Calculated volume per atom, net spin moment per atom and formation energy for crystals of space group Immm

Here 9 crystals of space group Immm appear with their volume per atom, net spin moment per atom and formation energy, each computed with PBE+U using VASP 6.6.1.

| crystal | volume per atom (Å³) | net moment per atom (μB) | formation energy (eV/atom) |
|---|---|---|---|
| Gd3Co6Sn5 | 18.74 | 1.246 | -0.32 |
| EuIn6Fe6 | 17.84 | 0.407 | 0.04 |
| K2CrAuF8 | 17.04 | 0.250 | -2.44 |
| GdZn6Cu2Ir4 | 15.69 | 0.554 | -0.27 |
| MnAgF5 | 14.96 | 0.429 | -2.21 |
| SrCaMn4O8 | 13.57 | 0.000 | -2.33 |
| CaMn3Pt4O12 | 11.57 | 0.248 | -1.47 |
| Li2La2Cr3O10 | 11.22 | 0.353 | -2.64 |
| MnNi2O3 | 9.97 | 0.000 | -1.48 |

A larger volume per atom tends to go with a larger net spin moment per atom. EuIn6Fe6 breaks the pattern relative to GdZn6Cu2Ir4. Its volume per atom is larger (17.84 Å³ against 15.69 Å³), and still its net spin moment per atom is smaller (0.407 μB against 0.554 μB). The mean net spin moment per atom is 0.150 μB for the 4 crystals that contain oxygen and 0.577 μB for all others.